# Density and mean nearest-neighbour distance of crystals that contain cobalt

Below are 11 crystals that contain cobalt. The columns give their density and mean nearest-neighbour distance. These values come from MEAM calculations in LAMMPS 22 Jul 2025. Unlike the other values, the mean atomic mass is not computed. It comes from the formula alone.

```
crystal              density (g/cm³)  mean atomic mass (u)  mean nearest-neighbour distance (Å)
Fe5Co (Cmmm)                     8.1                  56.4                               2.4620
TiCo5 (R32)                      8.3                  57.1                               2.5056
Fe2CoNi (I-4m2)                  8.3                  57.3                               2.5235
MnFeCo2 (P2/m)                   8.3                  57.2                               2.4274
MnFe2CoNi8 (P4/mmm)              8.6                  57.9                               2.5055
Fe2CoNi5 (Pmmm)                  8.6                  58.0                               2.5056
CoCu (Amm2)                      8.8                  61.2                               2.5116
CoNi (WC type)                   8.9                  58.8                               2.4879
Co3Pd (Pmmm)                     9.7                  70.8                               2.5182
Co5Pd3 (Pm)                     10.1                  76.7                               2.5307
Co3Pd2 (R-3m)                   10.2                  77.9                               2.5590
```

Crystals with a higher mean atomic mass mostly have a higher density as well. This is a tendency, not a strict rule. An exception: CoCu has a mean atomic mass of 61.2 u, above the 58.8 u of CoNi. Its density, 8.8 g/cm³, is lower than the 8.9 g/cm³ of CoNi.

The mean density is 10.0 g/cm³ for the 3 crystals that contain palladium. It is 8.5 g/cm³ for the others. The density ranges from 8.1 g/cm³ to 10.2 g/cm³. The low end is Fe5Co. The high end is Co3Pd2.